The following 20 point defects in crystals that contain oxygen are listed with their gap between filled and empty levels and defect formation energy, as calculated in Quantum ESPRESSO with PBEsol.

```
crystal     crystal structure                                               defect  gap between filled and empty levels (eV)  defect formation energy (eV)
Y2Si2O7                  C2/m                         Si vacancy, cell of 32 atoms                                     0.783                        14.378
MoO3                   P2_1/c           Mo vacancy (site 1 of 2), cell of 31 atoms                                     0.766                        10.517
AlInO3                   C2/m                         In vacancy, cell of 29 atoms                                     0.000                         9.298
Ga2O3                    R-3c                     O interstitial, cell of 41 atoms                                     2.111                         6.092
ZrHf2TiO8               I-42m            O vacancy (4-fold site), cell of 23 atoms                                     0.554                         5.722
LiNbO3                    R-3                         Li vacancy, cell of 39 atoms                                     0.000                         5.604
K2Sn2O3                 I2_13                          O vacancy, cell of 27 atoms                                     0.522                         3.979
AlGaIn2O6                  Cm  O vacancy (next to 2 Al and 1 In), cell of 29 atoms                                     1.314                         3.625
Cu2PdO4                I4_1/a            O vacancy (site 1 of 2), cell of 27 atoms                                     0.000                         1.951
YScTa2O8                   P2                     H interstitial, cell of 25 atoms                                     0.243                         1.744
AlAgO2               P6_3/mmc                     H interstitial, cell of 33 atoms                                     0.000                         1.254
NaHO                     Pbcm                    Li interstitial, cell of 25 atoms                                     0.000                         1.154
ZnCdSiO4           I2_12_12_1                  Si-on-Cd antisite, cell of 28 atoms                                     0.570                         0.653
CdSnO3                    R32                  Sn-on-Cd antisite, cell of 30 atoms                                     0.000                         0.422
ZrHf3O8                 I-42m    Zr-on-Hf antisite (8-fold site), cell of 24 atoms                                     4.343                         0.308
MgZn3O4                  Amm2                    Mg interstitial, cell of 33 atoms                                     1.179                         0.143
SrBi2O6                 P-31m                    Bi interstitial, cell of 28 atoms                                     0.000                        -0.660
ZnCdO2                   P3m1                     F interstitial, cell of 37 atoms                                     0.000                        -0.911
MgZn2Cd3O6               P3m1    Zn-on-Cd antisite (site 3 of 3), cell of 48 atoms                                     0.082                        -1.079
Li2NbBiO6                  R3                  Nb-on-Bi antisite, cell of 40 atoms                                     1.808                        -7.454
```

The data show no clear dependence of defect formation energy on gap between filled and empty levels. Defect formation energy ranges from -7.454 eV for the Nb-on-Bi antisite in Li2NbBiO6 to 14.378 eV for the Si vacancy in Y2Si2O7.